## Computed volume per atom, Debye temperature, Young's modulus and formation energy of crystals of space group C2/m

Recorded below are the volume per atom, Debye temperature, Young's modulus and formation energy of 10 crystals of space group C2/m. Every value was calculated with SevenNet-0 using SevenNet 0.13.0.

| crystal | volume per atom (Å³) | elastic Debye temperature (K) | Young's modulus (GPa) | formation energy (eV/atom) |
|---|---|---|---|---|
| Hf2NbGeO8 | 10.880 | 489.7 | 229.5 | −2.632 |
| HfSi2GeO8 | 9.545 | 715.8 | 336.8 | −2.514 |
| Ta2SO4 | 21.293 | 332.1 | 104.1 | −2.327 |
| Hf4CN3 | 11.886 | 415.9 | 286.0 | −1.636 |
| Ti4CN3 | 9.724 | 840.6 | 389.8 | −1.607 |
| Zr4CN3 | 12.517 | 574.6 | 290.3 | −1.538 |
| Hf2Ta3C5 | 11.673 | 460.8 | 351.8 | −0.825 |
| Zn4Te2SeS | 21.058 | 225.1 | 58.0 | −0.308 |
| TaW6 | 16.444 | 185.5 | 103.4 | −0.123 |
| Fe3CoNi2 | 11.322 | 358.7 | 130.9 | −0.046 |

- The Debye temperature ranges from 185.5 K for TaW6 to 840.6 K for Ti4CN3.
- On the whole, the Debye temperature is higher where the Young's modulus is higher.
- Hf2Ta3C5 and Zr4CN3 do not fit the pattern. With 351.8 GPa, Hf2Ta3C5 has a higher Young's modulus than Zr4CN3 with 290.3 GPa, yet the Debye temperature of Hf2Ta3C5 (460.8 K) is lower than that of Zr4CN3 (574.6 K).